Calculated work function and surface energy for 10 films that contain sodium follow. Method: PBEsol, program: GPAW 26.7.0.

| crystal | crystal structure | film | work function (eV) | surface energy (J/m²) |
|---|---|---|---|---|
| NaCrS2(11-20) | P-3m1 | 5.3 Å | 4.074 | 0.848 |
| NaLiGa8(010) | C2/m | 8.4 Å | 3.920 | 0.668 |
| NaNbSe2(11-20) | P6_3/mmc | 8.8 Å | 3.698 | 1.135 |
| NaSi2(001) | P4_132 | 4.8 Å | 3.555 | 0.675 |
| NaAlSi(100) | P4/nmm | 12.3 Å | 3.405 | 0.673 |
| Na2MgSn(10-10) | P6_3/mmc | 8.7 Å | 3.185 | 0.698 |
| Na3Bi(10-10) | P6_3/mmc | 14.0 Å | 3.164 | 0.632 |
| Na2Li4InSb(10-10) | R-3m | 6.9 Å | 3.133 | 0.626 |
| NaCd(010) | Pmmn | 7.8 Å | 2.975 | 0.334 |
| Na2Au(101) | I4/mcm | 6.6 Å | 2.721 | 0.400 |

In most pairs of crystals, the one with the larger work function also has the higher surface energy. The tendency does not hold for NaLiGa8(010) and Na2MgSn(10-10). Despite a larger work function (3.920 eV against 3.185 eV), NaLiGa8(010) has a lower surface energy, 0.668 J/m² against 0.698 J/m². Of all entries, NaCrS2(11-20) shows the largest work function (4.074 eV) and Na2Au(101) the smallest (2.721 eV).